The density and mean nearest-neighbour distance listed here for 16 crystals of space group P4/mmm are calculated values (CHGNet 0.3.0, the chgnet package). Mean atomic masses come from the chemical formulas, not from the calculations.

| crystal | mean atomic mass (u) | density (g/cm³) | mean nearest-neighbour distance (Å) |
|---|---|---|---|
| SrTiFe2O6 | 34 | 5.084 | 2.0324 |
| Ca2NbMnO6 | 32 | 4.236 | 2.1050 |
| La2TiVO6 | 47 | 6.297 | 2.1214 |
| La2CrSnO6 | 54 | 6.777 | 2.1589 |
| Sr2HfTiO6 | 50 | 6.237 | 2.1639 |
| Hf2SeSF4 | 68 | 5.111 | 2.1933 |
| Na5CoSO2 | 26 | 2.308 | 2.2144 |
| HfNbPb2O6 | 78 | 9.196 | 2.2201 |
| MnFe5Co2Ni2 | 57 | 8.357 | 2.4434 |
| V2FeRu | 65 | 8.418 | 2.5205 |
| CoRh | 81 | 10.649 | 2.5294 |
| KNaH2 | 16 | 1.403 | 2.6539 |
| ZrHfSe4 | 98 | 6.855 | 2.8338 |
| Cd2TeSe | 108 | 6.733 | 2.9313 |
| Pb2TeSe | 155 | 7.851 | 3.1653 |
| K2IBr | 71 | 3.218 | 3.5800 |

Of all entries, CoRh reaches the highest density, 10.649 g/cm³, while KNaH2 has the lowest density, 1.403 g/cm³. Sorting by mean atomic mass roughly sorts by density as well, with higher densities mostly among crystals of higher mean atomic mass. Not every pair fits. Although the mean atomic mass of Cd2TeSe is higher than that of V2FeRu (108 u, 65 u), its density, 6.733 g/cm³, is lower than the 8.418 g/cm³ of V2FeRu. Although its atoms are heavier, Cd2TeSe is less dense than V2FeRu. The reason is the volume per atom, 26.599 Å³ for Cd2TeSe against 12.763 Å³ for V2FeRu, since density is mean atomic mass over volume per atom.